# Density, degree of spin polarisation near the Fermi level and volume per atom of crystals that contain rhodium

For 12 crystals that contain rhodium, the density, degree of spin polarisation near the Fermi level and volume per atom were calculated with PBE, using the unnamed plane-wave code. The results are given in the following table.

```
crystal    structure  density (g/cm³)  degree of spin polarisation (%)  volume per atom (Å³)
MnRh2Ge      Heusler            9.877                               16                 14.01
Co2Pt3Rh      P4/mmm           15.973                               17                 13.97
Zn2RhRu      Heusler           10.056                               47                 13.82
Ni2Pd2Rh3        R3m           11.095                               33                 13.66
TaCo3Rh3W      P-4m2           13.306                               10                 13.26
CoRh         WC type           10.453                               22                 12.85
CoRh            R-3m           10.462                               34                 12.84
NiCuRh          Fmm2            9.790                               40                 12.73
Co4NiRh2        Imm2            9.908                               33                 11.98
Fe2Ni5Rh        Pmmm            9.062                               44                 11.64
Co4Ni2Rh         R3m            9.365                               63                 11.55
Co9Rh           Amm2            9.323                               63                 11.28
```

In most cases, a higher degree of spin polarisation near the Fermi level was accompanied by a smaller volume per atom. This did not hold for Zn2RhRu and Co4NiRh2. The degree of spin polarisation near the Fermi level of Zn2RhRu, 47 %, exceeded that of Co4NiRh2, 33 %, but the volume per atom of Zn2RhRu was larger, at 13.82 Å³ against 11.98 Å³.